### The net spin moment per atom and work function of films with (010) faces

We calculate the net spin moment per atom and work function of 13 films with (010) faces with PBE, using VASP 6.6.1, and collect the values in the table below.

| crystal | crystal structure | film | net moment per atom (μB) | work function (eV) |
|---|---|---|---|---|
| TiAl2CoPt2(010) | Amm2 | 5.8 Å | 0.08 | 4.5 |
| VBiN2F2(010) | Cmmm | 15.1 Å | 0.13 | 4.9 |
| Fe3Sb4P2(010) | – | 10 Å, P at the surface | 0.13 | 4.6 |
| TiRuO4(010) | Cmmm | 6.7 Å | 0.30 | 5.8 |
| Ni2AgAu(010) | C2/m | 4.2 Å | 0.33 | 4.7 |
| VO2(010) | Pnma | 7.7 Å | 0.33 | 4.8 |
| TaVO4(010) | Cmmm | 13.5 Å | 0.33 | 4.8 |
| FeNiB2(010) | Amm2 | 7.3 Å | 0.34 | 4.7 |
| Ti2CrN3(010) | Immm | 6.3 Å | 0.37 | 3.3 |
| NbMn(010) | Cmmm | 11.3 Å | 0.43 | 4.4 |
| Ni2Pt(010) | P2_1/m | 4.0 Å | 0.70 | 4.8 |
| FeNi(010) | P4/mmm | 3.6 Å | 1.83 | 4.6 |
| FeCo(010) | Amm2 | 6.0 Å | 2.25 | 4.8 |

TiRuO4(010) has the largest work function in the table, 5.8 eV, and Ti2CrN3(010) has the smallest, 3.3 eV. In this table, the net spin moment per atom does not follow the work function in any clear way.